The following table collects calculated density and volume per atom for 14 crystals of space group Cmmm. We obtain them with PBE in the unnamed code. The mean atomic mass in the table follows from the formula rather than from the calculations.

| crystal | mean atomic mass (u) | density (g/cm³) | volume per atom (Å³) |
|---|---|---|---|
| PbC | 110 | 10.43 | 17.4 |
| Bi2S | 150 | 8.47 | 29.4 |
| Cd | 112 | 7.80 | 23.9 |
| Zn3F | 54 | 6.18 | 14.4 |
| Ga2As5 | 73 | 5.65 | 21.6 |
| I | 127 | 4.41 | 47.8 |
| ZnS | 49 | 4.18 | 19.3 |
| Al3Cu | 36 | 3.97 | 15.1 |
| GeN | 43 | 3.88 | 18.5 |
| BeTe | 68 | 3.71 | 30.6 |
| Be4Se3 | 39 | 3.39 | 19.1 |
| Al5P2 | 28 | 2.54 | 18.4 |
| BaBe6C3 | 23 | 2.41 | 15.7 |
| BC5 | 12 | 1.62 | 12.1 |

The volume per atom ranges from 12.1 Å³ for BC5 to 47.8 Å³ for I. The mean atomic mass and the volume per atom tend to rise together: a higher mean atomic mass usually comes with a larger volume per atom.

The tendency does not hold for PbC and ZnS. Although PbC has a higher mean atomic mass (110 u against 49 u), its volume per atom is smaller than that of ZnS (17.4 Å³ against 19.3 Å³). The 3 crystals that contain carbon have a mean volume per atom of 15.1 Å³, the others a mean of 23.5 Å³. Volumes from PBE usually come out slightly larger than measured ones, which makes the densities slightly too low.